For 10 point defects in crystals that contain calcium we calculated the gap between filled and empty levels and distance to the site's neighbours with HSE06, using the unnamed plane-wave code. The results are collected in the table below.

| crystal | crystal structure | defect | gap between filled and empty levels (eV) | mean distance to neighbours (Å) |
|---|---|---|---|---|
| Ca2SnO4 | Pbam | Si-doped, cell of 28 atoms | 4.5 | 1.88 |
| Ca2Nb2O7 | Fd-3m | Bi-doped, cell of 44 atoms | 0.0 | 2.27 |
| CaSc2O4 | Cmcm | In-doped, cell of 42 atoms | 0.0 | 2.28 |
| CaF2 | fluorite | Cu-doped, cell of 24 atoms | 5.0 | 2.30 |
| Ca2SiO4 | I4/mmm | 5% Se | 5.2 | 2.32 |
| Ca2Ta2O7 | Fd-3m | S-doped, cell of 44 atoms | 3.2 | 2.34 |
| CaTa4O11 | P6_322 | S-doped, cell of 32 atoms | 3.7 | 2.45 |
| CaP | P-62m | Sb-doped, cell of 72 atoms | 1.0 | 2.58 |
| Sr2Ca2BiSbO | I4mm | As-doped, cell of 35 atoms | 1.4 | 3.29 |
| SrCaSb | I4/mmm | Si-doped, cell of 30 atoms | 0.0 | 3.31 |

Comparing the gap between filled and empty levels column with the distance to the site's neighbours column, we find no clear pattern between the two. The largest distance to the site's neighbours in the table belongs to Si-doped SrCaSb, and the smallest distance to the site's neighbours belongs to Si-doped Ca2SnO4.